**Results for crystals of space group I-4m2: volume per atom, effective electron mass, effective hole mass and formation energy**

For 7 crystals of space group I-4m2, the table shows volume per atom, effective electron mass, effective hole mass and formation energy. These are results of PBE+D3 calculations run in CP2K.

| crystal | volume per atom (Å³) | electron mass (mₑ) | hole mass (mₑ) | formation energy (eV/atom) |
|---|---|---|---|---|
| Al3Sb2As | 27.499 | 0.123 | 0.18 | -0.2583 |
| Al3Ga4SbAs6 | 24.281 | 0.049 | 0.12 | -0.3666 |
| Al2GaP2N | 16.449 | 0.116 | 0.26 | -0.6359 |
| Ge2CO2 | 12.373 | 0.280 | 0.68 | -0.6114 |
| Al2GaAs2P | 22.383 | 0.134 | 0.22 | -0.5019 |
| AlGa2As2P | 22.408 | 0.075 | 0.16 | -0.4372 |
| Al3Ga4As6P | 22.982 | 0.069 | 0.16 | -0.4465 |

As a rule, though with exceptions, a crystal with a larger volume per atom here also has a higher formation energy. Al2GaP2N and Ge2CO2 are an exception. The volume per atom of Al2GaP2N, 16.449 Å³, exceeds that of Ge2CO2, 12.373 Å³, yet the formation energy of Al2GaP2N is lower: -0.6359 eV/atom against -0.6114 eV/atom.